I run MACE-MPA-0+D3(BJ) calculations in MACE 0.3.16 for 15 crystals of space group Cm, and the table shows the resulting formation energy, volume per atom and longitudinal speed of sound.

```
crystal         formation energy (eV/atom)  volume per atom (Å³)  longitudinal speed of sound (km/s)
Y2Al3GaN6                            -1.30                12.806                               7.090
AlGaIn2Se6                           -0.59                24.268                               3.745
Si7SnC8                              -0.16                10.955                              10.146
ZrHfN2O                              -2.27                11.970                               5.969
ZrTiPb2O6                            -2.57                13.991                               4.485
AlGa3In2N6                           -0.57                12.476                               6.566
AlGa2InS6                            -0.83                20.074                               5.406
KLaC2O6                              -2.35                13.864                               3.974
MgZnHgTe3                            -0.41                32.281                               3.324
AlGa3In2Sb2As4                       -0.20                26.579                               4.237
HfTi2Pb3O9                           -2.60                13.303                               4.012
HfIn2SiO7                            -2.58                13.775                               5.250
ZrHfSN2                              -1.76                13.873                               5.570
MnCdSe2                              -0.51                26.932                               3.407
Y7AlN8                               -1.64                16.105                               6.155
```

- MgZnHgTe3 has the lowest longitudinal speed of sound, 3.324 km/s, and Si7SnC8 the highest, 10.146 km/s.
- On the whole, the longitudinal speed of sound falls as the volume per atom rises: where the volume per atom is larger, the longitudinal speed of sound tends to be lower.
- Y7AlN8 and HfTi2Pb3O9 go against this: Y7AlN8 has the larger volume per atom (16.105 Å³ against 13.303 Å³), yet its longitudinal speed of sound is higher, 6.155 km/s against 4.012 km/s.
- Another exception comes from AlGa2InS6 and KLaC2O6. The volume per atom of AlGa2InS6 is larger, at 20.074 Å³ compared with 13.864 Å³ for KLaC2O6, but AlGa2InS6 still shows a longitudinal speed of sound of 5.406 km/s, which is higher than the 3.974 km/s of KLaC2O6.